The table lists the lattice parameter b, lattice parameter a and band gap of 7 crystals of space group P-1 that contain fluorine, as calculated with PBE in GPAW 26.7.0. The mean atomic mass was obtained from the formula, not from the calculations.

\begin{tabular}{lrrrr}
\hline
crystal & mean atomic mass (u) & b (Å) & a (Å) & band gap (eV) \\
\hline
AgSiF6 & 31 & 5.23 & 4.962 & 0.000 \\
AgGeF6 & 37 & 5.38 & 5.094 & 0.000 \\
ZnHgPt2F12 & 55 & 5.57 & 5.153 & 1.776 \\
AgSnF6 & 43 & 5.57 & 5.392 & 0.000 \\
CaZnPt2F12 & 45 & 5.61 & 5.261 & 2.259 \\
HfNF & 70 & 5.62 & 5.585 & 2.900 \\
AgPbF6 & 54 & 5.72 & 5.598 & 0.000 \\
\hline
\end{tabular}

The lattice parameter a is largest for AgPbF6 and smallest for AgSiF6, with values of 5.598 Å and 4.962 Å respectively. In general, the lattice parameter b is larger where the lattice parameter a is larger. Not all crystals follow this pattern. For AgSnF6, the lattice parameter a is 5.392 Å and thus larger than the 5.261 Å of CaZnPt2F12, while the lattice parameter b of AgSnF6 (5.57 Å) is smaller than that of CaZnPt2F12 (5.61 Å). The lattice parameter a increases steadily down the group in the series AgSiF6 4.962 Å, AgGeF6 5.094 Å, AgSnF6 5.392 Å, AgPbF6 5.598 Å, in which only one element is varied. Band gaps are usually underestimated by PBE relative to measurement.